# Calculated maximum atomic spin moments of crystals that contain cobalt

Unnamed-code calculations with r2SCAN supplied the maximum atomic spin moments of the 16 crystals that contain cobalt tabulated below. Only the formula is needed for the mean atomic mass, which is therefore not a result of the calculations.

```
crystal,structure,max. spin moment of an atom (μB),mean atomic mass (u)
Al2CoCu,P4/mmm,0.839,44.11
Co3Mo,P6_3/mmc,0.844,68.19
Ga2Co3Sn2,Immm,0.899,79.09
Ga4Co6GeSn3,C2,0.908,75.80
TaAlCo2,Heusler,1.167,81.45
CoNi2PtMo4,P4/mmm,1.430,94.40
Co2NiO4,spinel,1.504,34.37
TiTa2NbCo8,R3m,1.547,81.18
FeCo3Si2,C2/m,2.011,48.14
CoMo,P4/mmm,2.039,77.44
Co5Ir5Ru2,P3m1,2.087,121.49
CoSnF6,Fm-3m,2.615,36.45
MnFe4Co2Pt,P4/mmm,3.100,73.91
Fe2Co3Ag3,P4mm,3.155,76.51
TiMnCo4Sn2,P4/nmm,3.571,71.99
Mn4Co3Pt,P4/mmm,3.598,73.95
```

Between Al2CoCu, at 0.839 μB, and Mn4Co3Pt, at 3.598 μB, lie all other maximum atomic spin moments of the table. Sorting the table by maximum atomic spin moment does not bring the mean atomic masses into any clear order. A mean maximum atomic spin moment of 3.423 μB holds for the 3 crystals that contain manganese. For the remaining crystals it is 1.619 μB.